The following table holds calculated values. It gives the Poisson's ratio, density of states near the Fermi level, longitudinal speed of sound and Fermi velocity for 7 crystals of three elements. The calculations used PBEsol in GPAW 26.7.0.

| crystal | structure | Poisson's ratio | DOS within 0.2 eV of the Fermi level (states/eV per atom) | longitudinal speed of sound (km/s) | mean Fermi velocity (×10⁵ m/s) |
|---|---|---|---|---|---|
| InAuTe2 | P3m1 | 0.396 | 0.242 | 3.0 | 3.31 |
| TaNbRu2 | P4/mmm | 0.346 | 0.879 | 5.4 | 3.95 |
| HfNi2Sn | Heusler | 0.357 | 0.528 | 4.6 | 4.03 |
| InCuPt2 | P4/mmm | 0.341 | 0.254 | 4.3 | 6.14 |
| TaWN | P3m1 | 0.354 | 0.571 | 5.2 | 6.34 |
| LuIn2Ge | P4/mmm | 0.313 | 0.374 | 3.5 | 7.55 |
| Al2RhRu | Heusler | 0.259 | 0.298 | 6.8 | 7.67 |

As a rule, a higher Fermi velocity goes with a lower Poisson's ratio in this table. Compare HfNi2Sn with TaNbRu2. The Fermi velocity is higher for HfNi2Sn (4.03 ×10⁵ m/s against 3.95 ×10⁵ m/s). The Poisson's ratio is higher for HfNi2Sn (0.357 against 0.346). This runs against the tendency. The highest Poisson's ratio belongs to InAuTe2. The lowest Poisson's ratio belongs to Al2RhRu.